For 7 crystals of space group P3m1, the degree of spin polarisation near the Fermi level, density of states near the Fermi level and volume per atom were computed with PBEsol. The program used was Quantum ESPRESSO 7.5. The table summarises the results.

| crystal | degree of spin polarisation (%) | DOS within 0.2 eV of the Fermi level (states/eV per atom) | volume per atom (Å³) |
|---|---|---|---|
| TiWCN | 4.33 | 0.46 | 10.03 |
| TiVCN | 14.55 | 0.81 | 9.31 |
| TaCrRu2N4 | 26.09 | 0.76 | 9.76 |
| Mn2CuSe2S | 7.79 | 0.41 | 16.47 |
| In2Co2Au | 62.58 | 1.31 | 16.53 |
| HfCrN2 | 11.53 | 0.52 | 12.30 |
| CoAg | 46.72 | 0.56 | 13.68 |

When we compare degree of spin polarisation near the Fermi level and density of states near the Fermi level, we find that the two tend to rise together: a higher degree of spin polarisation near the Fermi level mostly goes with a higher density of states near the Fermi level. The trend does not hold for CoAg and TiVCN. Although the degree of spin polarisation near the Fermi level of CoAg is higher (46.72 % compared with 14.55 %), its density of states near the Fermi level of 0.56 states/eV per atom is lower than the 0.81 states/eV per atom of TiVCN. The density of states near the Fermi level ranges from 0.41 states/eV per atom for Mn2CuSe2S to 1.31 states/eV per atom for In2Co2Au.